This table gives calculated values of the maximum gap near the Fermi level and defect formation energy for 10 point defects in crystals that contain sulfur. The calculations used r2SCAN as implemented in the unnamed plane-wave code.

```
crystal,crystal structure,defect,max. gap near the Fermi level (eV),defect formation energy (eV)
MnS,I-4m2,"N interstitial, cell of 33 atoms",0.4,1.95
MgNb2S4,Pnnm,"H interstitial, cell of 29 atoms",0.4,1.13
Zn3Cd4SeS6,R3m,"Se-on-S antisite (site 1 of 6), cell of 42 atoms",1.2,0.26
Zn2Cd2SeS3,P3m1,"S vacancy (next to 4 Cd), cell of 31 atoms",1.6,3.00
MgS,rock salt,"S vacancy, cell of 53 atoms",1.7,1.45
Cd3Se2S,Cm,"Se vacancy (site 3 of 4), cell of 35 atoms",1.7,2.86
Mg2TeS,P3m1,"Te vacancy, cell of 35 atoms",1.8,3.14
MgCdSeS,P3m1,"Mg vacancy, cell of 35 atoms",2.1,5.85
Be4Se3S,P-43m,"S vacancy, cell of 63 atoms",2.2,5.66
KAuS,Cmcm,"S vacancy, cell of 23 atoms",2.5,2.47
```

As a rule, the crystals with the larger maximum gap near the Fermi level are also those whose defect formation energy is higher. One counterexample is the S vacancy in KAuS, whose maximum gap near the Fermi level of 2.5 eV is larger than that of the Te vacancy in Mg2TeS (1.8 eV), although its defect formation energy, 2.47 eV, is lower than the 3.14 eV of the Te vacancy in Mg2TeS.